For each of 11 crystals that contain zinc, the workflow calculated the mean nearest-neighbour distance, formation energy and density with r2SCAN+D3(BJ)-ATM, using the unnamed code. The results are collected in the following table.

| crystal | structure | mean nearest-neighbour distance (Å) | formation energy (eV/atom) | density (g/cm³) |
|---|---|---|---|---|
| SrCaZn4P4 | C2/m | 2.53 | -0.8454 | 4.373 |
| Zn3Al3Sb2AsSe3 | Cm | 2.47 | -0.5752 | 4.660 |
| ZnAg2SnS4 | I-4 | 2.39 | -0.5491 | 4.832 |
| MgZnSiGeP4 | I-4 | 2.31 | -0.3849 | 3.228 |
| ZnSn3O4 | P-1 | 2.09 | -1.3408 | 5.885 |
| ZnSn3O4 | Fmm2 | 2.06 | -1.3393 | 5.972 |
| Zn2SnO4 | spinel | 2.01 | -1.6444 | 6.498 |
| MgZnSnO4 | Imma | 2.00 | -2.0806 | 5.712 |
| Mg2Zn2CdO5 | Imm2 | 1.99 | -2.0217 | 4.932 |
| ZnAl2O4 | spinel | 1.91 | -2.9227 | 4.647 |
| MgZnSi2O6 | I222 | 1.68 | -2.7357 | 2.894 |

Among all entries, MgZnSiGeP4 shows the highest formation energy and ZnAl2O4 the lowest formation energy, with values of -0.3849 eV/atom and -2.9227 eV/atom respectively. As a broad tendency, the crystals with a larger mean nearest-neighbour distance are also the ones with a higher formation energy, though not in every case. Not every pair fits the tendency. The mean nearest-neighbour distance of SrCaZn4P4 (2.53 Å) is larger than that of MgZnSiGeP4 (2.31 Å), but the formation energy of SrCaZn4P4, -0.8454 eV/atom, is lower than the -0.3849 eV/atom found for MgZnSiGeP4.

Calculations of this kind do not show whether all of these crystals can be made, and some of them exist only on paper.